### Volume per atom and density calculated for crystals of the CsCl type that contain gold

For 9 crystals of the CsCl type that contain gold, the volume per atom and density were computed at the PET-MAD-S 1.6 level with UPET. The results are collected in the table. The mean atomic mass given in the table is derived from the formula, not from the calculations.

| crystal | volume per atom (Å³) | density (g/cm³) | mean atomic mass (u) |
|---|---|---|---|
| LiAu | 15.0 | 11.289 | 102.0 |
| ScAu | 19.5 | 10.275 | 121.0 |
| ZnAu | 15.6 | 13.962 | 131.2 |
| RbAu | 33.7 | 6.960 | 141.2 |
| YAu | 23.3 | 10.184 | 142.9 |
| AuPd | 16.5 | 15.298 | 151.7 |
| AuSn | 21.6 | 12.141 | 157.8 |
| CsAu | 38.5 | 7.113 | 164.9 |
| LaAu | 26.5 | 10.532 | 167.9 |

Of all entries, the volume per atom is largest for CsAu (38.5 Å³) and smallest for LiAu (15.0 Å³). Where the density is higher, the volume per atom is, as a rule, smaller.

Against this trend, the volume per atom of AuPd (16.5 Å³) is larger than that of LiAu (15.0 Å³), even though the density of AuPd (15.298 g/cm³) is higher than that of LiAu (11.289 g/cm³). A larger volume per atom is found for AuPd than for LiAu, yet AuPd has the higher density. The reason lies in the mean atomic mass, which is 151.7 u for AuPd and 102.0 u for LiAu. As density equals mean atomic mass over volume per atom, the heavier atoms of AuPd decide the comparison. When one element is replaced by its heavier group homologues, as in ScAu 19.5 Å³, YAu 23.3 Å³, LaAu 26.5 Å³, the volume per atom is found to increase at each step.